## Table of defect formation energy and outward shift of the neighbours for point defects in crystals that contain tellurium

This table collects calculated defect formation energy and outward shift of the neighbours for 13 point defects in crystals that contain tellurium. The method throughout is PET-OMat-S, and the program is UPET.

\begin{tabular}{lrrrr}
\hline
crystal & crystal structure & defect & defect formation energy (eV) & mean outward shift of neighbours (Å) \\
\hline
Pd2TeSe3 & P2\_1 & Pd-on-Te antisite, cell of 24 atoms & 1.6 & -0.31 \\
Cd2TeSe & P-4m2 & Se vacancy, cell of 31 atoms & 2.5 & 0.00 \\
ScSbTe2Se & R3m & Te vacancy (next to 3 Sc), −1\% biaxial strain in the (0001) plane, cell of 34 atoms & 1.5 & 0.29 \\
MgPbTeSe & R3m & Te-on-Pb antisite, cell of 28 atoms & 1.8 & 0.04 \\
MgZn2CdTe4 & P-4m2 & Cd-on-Te antisite (next to 2 Cd and 2 Zn), cell of 32 atoms & 2.8 & 0.08 \\
CrGeTe3 & – & Cr vacancy, sheet, cell of 29 atoms & 2.1 & 0.16 \\
Sn3Te2S & P-3m1 & Te-on-S antisite, cell of 24 atoms & 0.4 & 0.14 \\
AgInTe2 & R-3m & Te-on-In antisite, cell of 28 atoms & 0.7 & 0.06 \\
Ge6TeSe5 & Cm & Se vacancy (site 3 of 3), cell of 35 atoms & 2.2 & -0.25 \\
MgTe & wurtzite & Te vacancy, cell of 35 atoms & 3.6 & -0.36 \\
SrLi3GaTe4 & P-43m & Ga-on-Te antisite, cell of 36 atoms & 2.0 & 0.49 \\
SnTe & rock salt & Sn vacancy, cell of 31 atoms & 0.0 & 0.03 \\
ThSbTe & P4/nmm & Sb vacancy, cell of 23 atoms & 1.4 & -0.08 \\
\hline
\end{tabular}

Among these crystals the defect formation energy is highest for the Te vacancy in MgTe and lowest for the Sn vacancy in SnTe, with values of 3.6 eV and 0.0 eV. The defect formation energy does not follow the outward shift of the neighbours in any clear way across the crystals listed.

The defects are treated as neutral, and the pure elements serve as the source and sink of the exchanged atoms.